## Density of states near the Fermi level and mean nearest-neighbour distance for films that contain barium

The table lists 10 films that contain barium with their density of states near the Fermi level and mean nearest-neighbour distance. All values were calculated with PBE in GPAW.

```
crystal             crystal structure                    film  DOS within 0.2 eV of the Fermi level (states/eV per atom)  mean nearest-neighbour distance (Å)
BaSn(001)                        Cmcm                   7.1 Å                                                      1.040                               3.2960
Ba2AlAs(010)                        –  8 Å, Al at the surface                                                      1.013                               3.0243
Ba6AlGa2As3(010)                    –  8 Å, Ga at the surface                                                      0.988                               3.0239
BaSi(001)                        Cmcm                  10.4 Å                                                      0.711                               2.9014
Ba2Sc2Si2GeSn(010)                  –  8 Å, Sn at the surface                                                      0.782                               2.7730
BaZn2Ga2(100)                  P4/nmm                   4.5 Å                                                      0.604                               2.7349
BaGaCu2(11-20)                   R-3m                   6.5 Å                                                      0.764                               2.6782
BaPtGe(001)                     P2_13                  10.3 Å                                                      0.575                               2.6773
Ba2ScAsC(11-20)                 P-6m2                   4.2 Å                                                      0.733                               2.6642
BaNiCuAs2(100)                  I-4m2                   4.2 Å                                                      0.600                               2.4933
```

The mean nearest-neighbour distance and the density of states near the Fermi level tend to rise together. Where the mean nearest-neighbour distance is larger, the density of states near the Fermi level is mostly higher too. BaSi(001) and BaGaCu2(11-20) go against this tendency. BaSi(001) has the larger mean nearest-neighbour distance of the two (2.9014 Å against 2.6782 Å). Yet its density of states near the Fermi level is lower (0.711 states/eV per atom against 0.764 states/eV per atom). The highest density of states near the Fermi level in the table belongs to BaSn(001), at 1.040 states/eV per atom. The lowest belongs to BaPtGe(001), at 0.575 states/eV per atom.